For 12 crystals that contain palladium, the density and mean nearest-neighbour distance were calculated with MACE-MPA-0 in MACE and are given in the table. Values of the mean atomic mass derive from the formula rather than from the calculations.

```
crystal,structure,mean atomic mass (u),density (g/cm³),mean nearest-neighbour distance (Å)
PdIr,P4/mmm,149.32,16.9,2.7357
Ti2PdPt,Pmm2,99.31,10.6,2.7386
Pd8SbI,P-4,110.00,10.3,2.5971
Co5Pd2,R-3m,72.50,9.7,2.4953
Mn2Co3Pd3,P-4m2,75.74,9.3,2.5936
Co2PdPtO4,P2/m,60.42,9.2,1.9640
Fe3Pd,C2/m,68.49,8.7,2.5749
Pd4Te7Se,R3,116.49,7.9,2.7364
Co2PdRuSi8,P4/mmm,45.84,5.4,2.3436
Co2PdRuSi8,Pmm2,45.84,5.3,2.3381
NiPd2Si6,Immm,48.89,5.3,2.3907
CaPdSO,Pmmm,48.64,4.6,2.3320
```

The mean atomic mass mostly increases along with the mean nearest-neighbour distance. This does not hold for Co2PdRuSi8 (P4/mmm) and Co2PdPtO4. The mean nearest-neighbour distance of Co2PdRuSi8 (P4/mmm) is larger, 2.3436 Å against 1.9640 Å, while its mean atomic mass is lower, 45.84 u against 60.42 u.